To get a feel for how such data can be read, we start from a table of 8 point defects in crystals that contain vanadium. Their maximum atomic spin moment and density of states near the Fermi level were calculated with PBE+D3(BJ) in VASP.

```json
[
  {"crystal": "VW2MoS8", "crystal structure": "Pmm2", "defect": "Al-doped, cell of 24 atoms", "max. spin moment of an atom (μB)": 0.315, "DOS within 0.4 eV of the Fermi level (states/eV per atom)": 0.3},
  {"crystal": "NbVW2S8", "crystal structure": "Pmm2", "defect": "V-on-W antisite (site 2 of 2), cell of 24 atoms", "max. spin moment of an atom (μB)": 0.795, "DOS within 0.4 eV of the Fermi level (states/eV per atom)": 0.4},
  {"crystal": "VBiSe4", "crystal structure": "P-6m2", "defect": "Pb-doped, cell of 24 atoms", "max. spin moment of an atom (μB)": 0.999, "DOS within 0.4 eV of the Fermi level (states/eV per atom)": 0.6},
  {"crystal": "VW3S8", "crystal structure": "P-6m2", "defect": "16.7% Bi", "max. spin moment of an atom (μB)": 0.749, "DOS within 0.4 eV of the Fermi level (states/eV per atom)": 0.2},
  {"crystal": "VMoSe2S2", "crystal structure": "P3m1", "defect": "H interstitial, cell of 25 atoms", "max. spin moment of an atom (μB)": 0.674, "DOS within 0.4 eV of the Fermi level (states/eV per atom)": 0.2},
  {"crystal": "TaVS4", "crystal structure": "P-6m2", "defect": "Cr-doped, cell of 24 atoms", "max. spin moment of an atom (μB)": 1.288, "DOS within 0.4 eV of the Fermi level (states/eV per atom)": 0.5},
  {"crystal": "Ti2VSe2S4", "crystal structure": "P3m1", "defect": "Cl-doped, cell of 36 atoms", "max. spin moment of an atom (μB)": 1.118, "DOS within 0.4 eV of the Fermi level (states/eV per atom)": 0.4},
  {"crystal": "VWMo2Se8", "crystal structure": "P-6m2", "defect": "Mo vacancy, cell of 35 atoms", "max. spin moment of an atom (μB)": 0.795, "DOS within 0.4 eV of the Fermi level (states/eV per atom)": 0.4}
]
```

As a rule of thumb for this table, a higher density of states near the Fermi level mostly comes with a larger maximum atomic spin moment, even if not every pair of crystals follows it. An exception can be found in Al-doped VW2MoS8 and VW3S8 with 16.7% Bi. With 0.3 states/eV per atom, Al-doped VW2MoS8 has a higher density of states near the Fermi level than VW3S8 with 16.7% Bi with 0.2 states/eV per atom, yet its maximum atomic spin moment (0.315 μB) is smaller than the maximum atomic spin moment of VW3S8 with 16.7% Bi (0.749 μB). Among the crystals listed, 3 contain molybdenum. Their density of states near the Fermi level averages 0.3 states/eV per atom, compared with 0.4 states/eV per atom for the others.